**Substitution energy and distance to the site's neighbours across boron-doped crystals**

This table gives substitution energy and distance to the site's neighbours for 9 boron-doped crystals. Calculations done in the unnamed plane-wave code at the r2SCAN level.

| crystal | crystal structure | defect | substitution energy (eV) | mean distance to neighbours (Å) |
|---|---|---|---|---|
| Nb4PC2S | P-6m2 | B-doped, +2.4% biaxial strain in the (0001) plane, cell of 32 atoms | -0.31 | 2.279 |
| Mo2C | P-31m | B-doped, cell of 27 atoms | 0.15 | 2.137 |
| ZrSiO4 | I4_1/amd | B-doped, cell of 48 atoms | 4.23 | 1.481 |
| Si5SnC6 | P3m1 | B-doped, cell of 48 atoms | 2.01 | 1.960 |
| Ti7WC4 | R3m | B-doped, cell of 24 atoms | 1.37 | 2.144 |
| Mo6C5 | C2/m | B-doped, cell of 33 atoms | -0.64 | 2.200 |
| Cr23C6 | Fm-3m | B-doped, cell of 29 atoms | -0.23 | 2.128 |
| V2AlC | P6_3/mmc | B-doped, cell of 32 atoms | 0.82 | 2.046 |
| VSiC2 | P3m1 | B-doped, cell of 32 atoms | 1.89 | 1.770 |

Substitution energy and distance to the site's neighbours tend to move in opposite directions here. There are exceptions. B-doped Ti7WC4 and B-doped Cr23C6 go against this. Substitution energy: 1.37 eV for B-doped Ti7WC4, -0.23 eV for B-doped Cr23C6. Distance to the site's neighbours: 2.144 Å for B-doped Ti7WC4, 2.128 Å for B-doped Cr23C6. So B-doped Ti7WC4 has the higher substitution energy but the larger distance to the site's neighbours. For distance to the site's neighbours, B-doped Nb4PC2S is at the top with 2.279 Å and B-doped ZrSiO4 at the bottom with 1.481 Å. Defects: neutral. Energies: atoms exchanged with the pure elements.